Below are the band gaps of 16 crystals that contain lutetium. They were calculated, not measured. The method was PBEsol, and the program was VASP. Unlike the other columns, the mean atomic mass is fixed by the formula.

```
crystal     structure  band gap (eV)  mean atomic mass (u)
Lu2Y2S3O3          Pm            2.1                    67
LuNi4As2     P4_2/mnm            0.0                    80
LuN            P4/nmm            0.6                    94
LuTaO4           Cmmm            2.6                    70
LuAl2InO6          R3            2.9                    44
LiLu4AlSe8      F-43m            0.6                    98
LuZn        CsCl type            0.0                   120
Lu3N2            R-3m            0.0                   111
Lu4Ag2AuIr       R-3m            0.0                   163
LuTlTe2          R-3m            0.2                   159
LuInN2       I4_1/amd            1.1                    79
LuScAl2O6        Imm2            3.8                    37
LaLuSi2O7          C2            4.6                    44
LuTaO4       I4_1/amd            4.2                    70
Lu2GaPt8Sb        R3m            0.0                   175
LuNi5          P6/mmm            0.0                    78
```

The 6 crystals that contain oxygen have a mean band gap of 3.4 eV. The others have a mean of 0.2 eV. Where the band gap is larger, the mean atomic mass is mostly lower.

Compare LiLu4AlSe8 with LuNi5. LiLu4AlSe8 has the larger band gap of the two, 0.6 eV against 0.0 eV. Its mean atomic mass is still higher, 98 u against 78 u. This pair is an exception. A further counterexample is LuTlTe2 compared with LuNi4As2. The band gap of LuTlTe2 is 0.2 eV. The band gap of LuNi4As2 is 0.0 eV. Even so, the mean atomic mass of LuTlTe2 is higher: 159 u for LuTlTe2 against 80 u for LuNi4As2. Calculations of this kind leave open whether each crystal can be made. Some of the crystals exist only on paper.